**Crystals of three elements and their computed volume per atom, density and density of states at the Fermi level**

The volume per atom, density and density of states at the Fermi level shown in the table for 16 crystals of three elements are not measured but computed, using rev-vdW-DF2 as implemented in VASP 6.6.1. Unlike the other columns, the mean atomic mass is not computed from the calculations. It is fixed by the formula alone.

| crystal | structure | mean atomic mass (u) | volume per atom (Å³) | density (g/cm³) | DOS at the Fermi level (states/eV per atom) |
|---|---|---|---|---|---|
| GeSnTe2 | Pmn2_1 | 111.6 | 30.0 | 6.186 | 0.03 |
| CuPH4 | Cmmm | 16.4 | 8.2 | 3.328 | 0.14 |
| Zr3NbC4 | Pm-3m | 51.8 | 12.4 | 6.917 | 0.22 |
| WBiI | P-6m2 | 173.2 | 25.5 | 11.294 | 0.97 |
| Hf3NbC4 | Pm-3m | 84.6 | 12.1 | 11.646 | 0.21 |
| Sn2PI | Pmc2_1 | 98.8 | 31.2 | 5.261 | 0.25 |
| TiSiSe2 | Pmm2 | 58.5 | 20.2 | 4.809 | 0.20 |
| VTeSe | P-3m1 | 85.8 | 22.8 | 6.264 | 0.21 |
| WPI | P-6m2 | 113.9 | 20.4 | 9.292 | 0.55 |
| Al2CuAg | P2/m | 56.3 | 15.2 | 6.170 | 0.32 |
| WAsI | P-6m2 | 128.6 | 21.4 | 9.956 | 0.93 |
| CuSbH4 | Cmmm | 31.6 | 10.7 | 4.881 | 0.20 |
| Ta3NbC4 | Pm-3m | 85.5 | 11.1 | 12.734 | 0.35 |
| TiSiS2 | Pmm2 | 35.0 | 17.5 | 3.318 | 0.17 |
| CuPbO2 | P4mm | 75.7 | 14.9 | 8.443 | 0.24 |
| CuBiH4 | Cmmm | 46.1 | 11.4 | 6.733 | 0.21 |

Of all the crystals in the table, WBiI has the highest density of states at the Fermi level, at 0.97 states/eV per atom, whereas GeSnTe2 has the lowest density of states at the Fermi level, at 0.03 states/eV per atom. The table suggests that the density follows the density of states at the Fermi level in the same direction, so that a higher density of states at the Fermi level generally goes along with a higher density. A counterexample is provided by Al2CuAg, whose density of states at the Fermi level of 0.32 states/eV per atom is higher than the 0.21 states/eV per atom of Hf3NbC4, while its density (6.170 g/cm³) is nevertheless lower than the 11.646 g/cm³ of Hf3NbC4. If we separate out the 3 crystals that contain tungsten, their mean density of states at the Fermi level is 0.82 states/eV per atom, while the others average 0.21 states/eV per atom.